### Density and volume per atom of crystals that contain copper

Here the density and volume per atom of 16 crystals that contain copper are shown. Each value was calculated in MACE 0.3.16, with MACE-MPA-0 as the method.

```
crystal              density (g/cm³)  volume per atom (Å³)
Cu3Au5Sn8 (C2/m)                9.96                  22.1
Ca2CuSbO4 (P4/mmm)              4.83                  14.2
ScCuSO (Pmm2)                   4.41                  14.7
LiCuBi2S6 (R3)                  5.20                  21.7
CuF2 (P2_1/c)                   4.58                  12.3
Ni3Cu (Cu3Au type)              8.89                  11.2
Cu4Hg2GeSnO8 (Amm2)             7.36                  13.8
Zn2CuAs2O8 (P-1)                4.70                  12.8
AlCu (Pmmn)                     5.52                  13.6
AlCuTe2 (P3m1)                  5.10                  28.2
Cu2AuSbO4 (P2/m)                7.66                  13.8
CuPbTe2 (P4/nmm)                7.20                  30.3
ZrCu (Cm)                       7.22                  17.8
ZrInCuBi (P4/nmm)               9.21                  21.6
Na3CuI4 (R-3m)                  4.23                  31.4
AlCuS2 (R-3m)                   3.43                  18.7
```

No clear relation between volume per atom and density can be seen in this table. The relation used here is simple: density is the mean atomic mass divided by the volume per atom. For a mass in u and a volume in Å³, the value in g/cm³ is found by multiplying by 1.6605. The volume per atom of LiCuBi2S6 (21.7 Å³) is close to that of ZrInCuBi (21.6 Å³). Their density, however, differs clearly, with 5.20 g/cm³ for LiCuBi2S6 against 9.21 g/cm³ for ZrInCuBi. The table can be split into the 5 crystals that contain oxygen and the rest. The mean volume per atom is 13.9 Å³ for the first group and 20.8 Å³ for the second. Of all crystals in the table, Na3CuI4 has the largest volume per atom, 31.4 Å³, while Ni3Cu has the smallest volume per atom, 11.2 Å³.